The elastic constant C13, Debye temperature and elastic constant C11 given here for 15 crystals that contain magnesium come from MACE-MPA-0 calculations in MACE 0.3.16. The formula, not the calculation, gives the mean atomic mass.

| crystal | structure | C13 (GPa) | mean atomic mass (u) | elastic Debye temperature (K) | C11 (GPa) |
|---|---|---|---|---|---|
| MgAg6P4 | P-6m2 | 68 | 72.3 | 120 | 86.8 |
| Ca8MgCdSe10 | P3m1 | 20 | 62.4 | 213 | 55.0 |
| Mg3FeS8 | R-3 | 42 | 32.1 | 471 | 125.6 |
| Mg4BeSe5 | I-4 | 43 | 50.1 | 297 | 78.3 |
| CaMgZr2P4 | P4/mmm | 33 | 46.3 | 455 | 207.8 |
| Mg2Hg2SeS3 | R3m | 32 | 78.1 | 206 | 79.9 |
| MgTe | NiAs type | 28 | 76.0 | 242 | 78.2 |
| Mg2Co2N | P4/mmm | 90 | 36.1 | 440 | 161.9 |
| MgZnO2 | P-6m2 | 100 | 30.4 | 487 | 188.2 |
| MgGeAsN | P3m1 | 37 | 46.5 | 371 | 157.2 |
| MgB2 | P6/mmm | 39 | 15.3 | 1010 | 395.9 |
| Mg4ZnO5 | I4/m | 102 | 24.3 | 766 | 270.9 |
| MgPbSe2 | R-3m | 37 | 97.4 | 231 | 82.1 |
| MgSnAs2 | I-42d | 46 | 73.2 | 214 | 68.6 |
| MgSiAs2 | I-42d | 58 | 50.6 | 311 | 104.9 |

Where the mean atomic mass is higher, the Debye temperature is mostly lower. Against this, MgPbSe2 has a higher mean atomic mass than MgAg6P4 (97.4 u against 72.3 u) but a higher Debye temperature (231 K against 120 K). The Debye temperature averages 237 K among the 4 crystals that contain selenium and 444 K among the others.